**A look at minimum direct gaps across crystals that contain lithium**

Below you'll find the minimum direct gaps of 10 crystals that contain lithium. Everything was calculated in VASP at the r2SCAN level. Just to be clear, the mean atomic mass comes from the formula, not from the calculations.

| crystal | structure | mean atomic mass (u) | minimum direct gap (eV) |
|---|---|---|---|
| LiAsF6 | R-3 | 24 | 6.69 |
| Li2SnF6 | P321 | 27 | 6.48 |
| Li2SnF6 | P-31m | 27 | 6.31 |
| Li2TiF6 | P4_2/mnm | 20 | 5.13 |
| LiTaO3 | R-3c | 47 | 3.80 |
| LiNbO3 | P4mm | 30 | 3.11 |
| Li2TaNbO6 | P4/m | 38 | 2.85 |
| LiO | P6_3/mmc | 11 | 2.77 |
| LiBeP | P4/nmm | 16 | 2.00 |
| Rb3LiO2 | Pn-3m | 49 | 1.48 |

As far as this table goes, minimum direct gap and mean atomic mass look unrelated. Of the crystals listed, 4 contain fluorine. Their minimum direct gap averages 6.15 eV, against 2.67 eV for the remaining ones. The largest minimum direct gap in the table belongs to LiAsF6, at 6.69 eV, and the smallest to Rb3LiO2, at 1.48 eV.